# Calculated density, formation energy, band gap and mean nearest-neighbour distance for crystals of space group P-43m

This entry collects density, formation energy, band gap and mean nearest-neighbour distance of 8 crystals of space group P-43m, each obtained with SCAN in GPAW 26.7.0.

| crystal | density (g/cm³) | formation energy (eV/atom) | band gap (eV) | mean nearest-neighbour distance (Å) |
|---|---|---|---|---|
| AlB3P4 | 2.763 | -0.29 | 1.27 | 2.06 |
| Ca4GeBr4 | 2.886 | -1.58 | 0.69 | 2.93 |
| AlGa3P4 | 3.644 | -0.53 | 1.91 | 2.37 |
| Ba4GeBr4 | 3.654 | -1.76 | 0.29 | 3.24 |
| Li4Zn4AsP3 | 4.010 | -0.61 | 1.32 | 2.48 |
| Zn4SeS3 | 4.509 | -0.93 | 2.38 | 2.35 |
| Li4Zn4As3P | 4.544 | -0.58 | 1.32 | 2.51 |
| Ge5C3 | 5.742 | 0.61 | 0.00 | 2.09 |

The density of Ge5C3, 5.742 g/cm³, is the highest density listed, while that of AlB3P4, 2.763 g/cm³, is the lowest density. In this set, densities and formation energies vary without any clear connection. The density barely separates AlGa3P4 (3.644 g/cm³) from Ba4GeBr4 (3.654 g/cm³). The formation energy does: -0.53 eV/atom against -1.76 eV/atom.